## Elastic constant C44, density and Debye temperature of crystals that contain silver: calculated values

Listed below are 6 crystals that contain silver together with their elastic constant C44, density and Debye temperature. These quantities were computed with LDA, and the calculations were run in VASP 6.6.1.

| crystal | C44 (GPa) | density (g/cm³) | elastic Debye temperature (K) |
|---|---|---|---|
| YInAg2S4 (I-4) | 10.58 | 4.743 | 161 |
| GaAgTe2 (I-42d) | 26.84 | 6.206 | 195 |
| InAg3 (Cu3Au type) | 49.89 | 10.639 | 218 |
| Ag3Au (Cu3Au type) | 57.81 | 13.371 | 226 |
| YAg (CsCl type) | 40.31 | 7.348 | 252 |
| RbAgF3 (cubic perovskite) | 15.54 | 5.397 | 276 |

The values of the density span the interval between 4.743 g/cm³, found for YInAg2S4, and 13.371 g/cm³, found for Ag3Au. The sequence of the crystals is identical whether they are ordered by elastic constant C44 or by density.